The data set covers 10 crystals that contain platinum. For each of them the elastic constant C12 and volume per atom were calculated in SIESTA with LDA, and the results are listed in the table.

```
crystal,structure,C12 (GPa),volume per atom (Å³)
PtPb2,P-3m1,45.9,25.0
PtTe2,Pa-3,89.8,24.0
PtTeSe,P3m1,66.6,21.7
NiPtTe2,R3m,79.9,20.6
HfPtGe,half-Heusler,151.7,18.6
PtS2,P6_3mc,80.7,17.8
Ga2Pt,antifluorite,128.0,17.0
LiCdPtSn,F-43m,102.6,16.8
NiPt3,Cu3Au type,247.7,13.7
Ni3Pt,Cu3Au type,225.3,11.3
```

Of all entries, NiPt3 has the highest elastic constant C12, at 247.7 GPa, while PtPb2 has the lowest elastic constant C12, at 45.9 GPa. As a rule, though not without exceptions, the crystals whose elastic constant C12 is higher are those whose volume per atom is smaller. One departure from this trend is PtTe2: its elastic constant C12 of 89.8 GPa is higher than that of NiPtTe2 (79.9 GPa), yet its volume per atom, 24.0 Å³, is larger than the 20.6 Å³ of NiPtTe2. The mean elastic constant C12 is 184.3 GPa among the 3 crystals that contain nickel and 95.0 GPa among the rest.